# Bulk modulus and band gap for a set of crystals with the antifluorite structure

For 7 crystals with the antifluorite structure I computed the bulk modulus and band gap with PBE0+D3(BJ) in the unnamed code, and the results are collected in the table below. The mean atomic mass column comes straight from the chemical formula rather than from the calculations.

| crystal | bulk modulus (GPa) | mean atomic mass (u) | band gap (eV) |
|---|---|---|---|
| Na2O | 59 | 21 | 4.5 |
| K2S | 22 | 37 | 4.2 |
| K2O | 36 | 31 | 4.1 |
| Rb2S | 19 | 68 | 3.7 |
| Na2Te | 24 | 58 | 3.7 |
| Li2Te | 32 | 47 | 3.7 |
| Be2C | 225 | 10 | 2.6 |

- On the whole, a higher bulk modulus goes along with a lower mean atomic mass in this set.
- The trend breaks for Na2Te relative to K2S, where a higher bulk modulus (24 GPa rather than 22 GPa) comes with a mean atomic mass that is higher, namely 58 u rather than 37 u.
- The bulk modulus spans from 19 GPa for Rb2S up to 225 GPa for Be2C.